## Computed density and volume per atom for a set of crystals that contain zirconium

The following table reports calculated density and volume per atom for 11 crystals that contain zirconium. The calculations were made with PET-OMat-S+D3(BJ), and UPET 0.3.1 was used throughout. It should be understood that the mean atomic mass follows from the formula and is not a calculated result.

```
crystal	density (g/cm³)	volume per atom (Å³)	mean atomic mass (u)
Zr4Ru2N (Fd-3m)	8.4	16.46	83.0
Li2ZrN2 (P-3m1)	4.5	9.83	26.6
Zr3HfSe8 (P-3m1)	6.2	24.35	90.3
ZrRuN2 (R-3m)	8.8	10.45	55.1
ZrHf2Se2S4 (P3m1)	6.0	22.49	81.6
Ba3ZrSn2O9 (P4/mmm)	6.7	14.60	59.0
Zr2HfTiO8 (Cm)	5.5	13.57	44.7
ZrHf3O8 (Amm2)	9.4	11.10	62.9
ZrGeO4 (C2/m)	4.8	13.16	38.0
ZrO2 (P4_2/nmc)	6.0	11.31	41.1
ZrO2 (I4_1/amd)	4.7	14.39	41.1
```

In general, a larger volume per atom is accompanied by a higher mean atomic mass, though the relation is not strict. The tendency does not hold for ZrO2 (I4_1/amd) and ZrHf3O8. With a volume per atom of 14.39 Å³, ZrO2 (I4_1/amd) lies above ZrHf3O8 at 11.10 Å³, yet the mean atomic mass of ZrO2 (I4_1/amd) is lower, with 41.1 u against 62.9 u. Of the crystals in the table, Zr3HfSe8 has the largest volume per atom, at 24.35 Å³, and Li2ZrN2 the smallest, at 9.83 Å³.